Calculations with PBE+D3(BJ) in the unnamed plane-wave code yield the formation energy and density of 10 crystals that contain sulfur, which the table collects.

```
crystal            formation energy (eV/atom)  density (g/cm³)
Hf2SeS3 (P-3m1)                       -1.5997             6.58
ZrSnSe2S2 (P2/m)                      -0.9140             5.03
Ta2Mo2Te3S5 (Cm)                      -0.7656             7.47
W3SnS8 (Imm2)                         -0.6268             6.85
TaSnSeS3 (P3m1)                       -0.6202             6.35
ReW3Se6S2 (P3m1)                      -0.5357             9.28
In4TeSeS2 (Cm)                        -0.4682             5.13
Pt6Te6SeS5 (P31m)                     -0.3671             9.82
ReSeS (R3m)                           -0.2648             9.22
InSb3Te2Se3S (Cm)                     -0.2058             5.93
```

Of the crystals in the table, Pt6Te6SeS5 has the highest density, 9.82 g/cm³, and ZrSnSe2S2 the lowest density, 5.03 g/cm³. Between formation energy and density, the values in the table reveal no clear connection. Among the crystals, 3 contain tin. Their densities average 6.08 g/cm³, those of the others 7.63 g/cm³.